### Maximum atomic spin moment and band gap of crystals of four elements: calculated values

I ran PBEsol+U calculations in SIESTA 5.4.2 for 7 crystals of four elements, and the table gives their maximum atomic spin moment and band gap. For the structures, I used the result of a relaxation with r2SCAN done before these runs. The mean atomic mass in the table is not a result of the calculations. It follows from the formula of each crystal.

```
crystal            mean atomic mass (u)  max. spin moment of an atom (μB)  band gap (eV)
BaMnSbF (P4/nmm)                  83.26                             4.450           1.24
SrMnSbF (P4/nmm)                  70.83                             4.379           1.05
MnPbSbF (P4/nmm)                 100.72                             4.366           0.27
CaMnSbF (P4/nmm)                  58.94                             4.299           0.78
LaFe3B4O12 (R32)                  27.08                             4.253           2.03
La2ScFeO6 (R-3)                   47.46                             4.152           2.16
ZnCuSn4O10 (Amm2)                 47.73                             0.713           1.10
```

Crystals with a larger band gap mostly have a lower mean atomic mass. Against this trend, BaMnSbF has a mean atomic mass of 83.26 u, which is higher than the 58.94 u of CaMnSbF, although its band gap of 1.24 eV is larger than the 0.78 eV of CaMnSbF.